## Point defects in crystals that contain oxygen: calculated maximum gap near the Fermi level and distance to the site's neighbours

Using VASP at the PBE level, we calculated the maximum gap near the Fermi level and distance to the site's neighbours of 16 point defects in crystals that contain oxygen. The results are tabulated below.

```
crystal     crystal structure                                                               defect  max. gap near the Fermi level (eV)  mean distance to neighbours (Å)
MgZn2Cd2O5                R3m                                           Sb-doped, cell of 30 atoms                                 0.7                             2.15
GaCuO2               P6_3/mmc                                                             12.5% Zn                                 0.8                             2.10
Cu2O                    Pn-3m                                                              12.5% N                                 0.5                             1.82
MgSnB2O6                  R-3                                                               25% Si                                 1.9                             1.58
Sr2CaO3                 P-3m1  H-doped, −2.4% biaxial strain in the (0001) plane, cell of 24 atoms                                 3.2                             2.58
SiO2                    I-42d    Al-doped, +1% biaxial strain in the (001) plane, cell of 24 atoms                                 5.4                             1.74
SiGeN2O                    Cm                                                             16.7% Bi                                 2.2                             2.18
La2O3                   P-3m1                                           Ba-doped, cell of 30 atoms                                 3.9                             2.75
Li2TaNbO6                  R3                                           Sn-doped, cell of 40 atoms                                 3.4                             2.08
ScBiTeO2                 I4mm                                           Ge-doped, cell of 25 atoms                                 0.6                             2.12
Zn5CdO6                  P3m1                                            N-doped, cell of 36 atoms                                 0.3                             1.96
MgZn4O5                 I-4m2                                                               20% Cl                                 1.0                             2.58
Al2SnPbO6                  R3                                                              16.7% P                                 0.7                             2.54
InGaZnO4                  R3m                                                                25% F                                 0.9                             2.38
AlInO3                     Cm                                           Si-doped, cell of 30 atoms                                 1.2                             1.86
ZrHfSi2O8               I-4m2                                                               25% Fe                                 1.5                             1.77
```

The distance to the site's neighbours ranges from 1.58 Å for MgSnB2O6 with 25% Si to 2.75 Å for Ba-doped La2O3. In this table, the maximum gap near the Fermi level and the distance to the site's neighbours show no clear relationship.